Results for crystals that contain titanium: density of states near the Fermi level, formation energy and volume per atom

This table collects our optB88-vdW results for the density of states near the Fermi level, formation energy and volume per atom of 13 crystals that contain titanium. We run all calculations in VASP 6.6.1.

\begin{tabular}{lrrr}
\hline
crystal & DOS within 0.2 eV of the Fermi level (states/eV per atom) & formation energy (eV/atom) & volume per atom (Å³) \\
\hline
TiWC (P3m1) & 0.351 & -0.512 & 12.596 \\
ZrTiSi4 (F222) & 0.364 & -0.429 & 15.733 \\
HfTi2N3 (I4/mmm) & 0.382 & -1.946 & 10.423 \\
ZrTi2N3 (I4/mmm) & 0.394 & -1.908 & 10.580 \\
TiSnS4 (P-6m2) & 0.527 & -0.783 & 21.077 \\
Ti2Ge (P-62m) & 0.656 & -0.593 & 16.428 \\
TiCuAg (P3m1) & 0.878 & 0.088 & 15.601 \\
TiAl (P4/mmm) & 0.907 & -0.420 & 16.111 \\
TiAl2Ag (P3m1) & 0.948 & -0.047 & 16.762 \\
TiNbAl2 (Heusler) & 1.036 & -0.153 & 16.476 \\
Ti3Sn (P6\_3/mmc) & 1.097 & -0.286 & 17.855 \\
Ti3Mo5 (Im-3m) & 1.314 & -0.102 & 15.663 \\
Ti3In (P4/mmm) & 1.760 & -0.077 & 18.055 \\
\hline
\end{tabular}

The formation energy ranges from -1.946 eV/atom for HfTi2N3 to 0.088 eV/atom for TiCuAg. Crystals with a higher density of states near the Fermi level mostly have a higher formation energy as well. The tendency does not hold for Ti3Sn and TiCuAg. Although Ti3Sn has the higher density of states near the Fermi level of the two, 1.097 states/eV per atom against 0.878 states/eV per atom, its formation energy of -0.286 eV/atom is lower than the 0.088 eV/atom of TiCuAg. The comparison of ZrTi2N3 with TiWC gives a further exception. Although ZrTi2N3 has the higher density of states near the Fermi level, with 0.394 states/eV per atom against 0.351 states/eV per atom, its formation energy (-1.908 eV/atom) is lower than the value for TiWC (-0.512 eV/atom).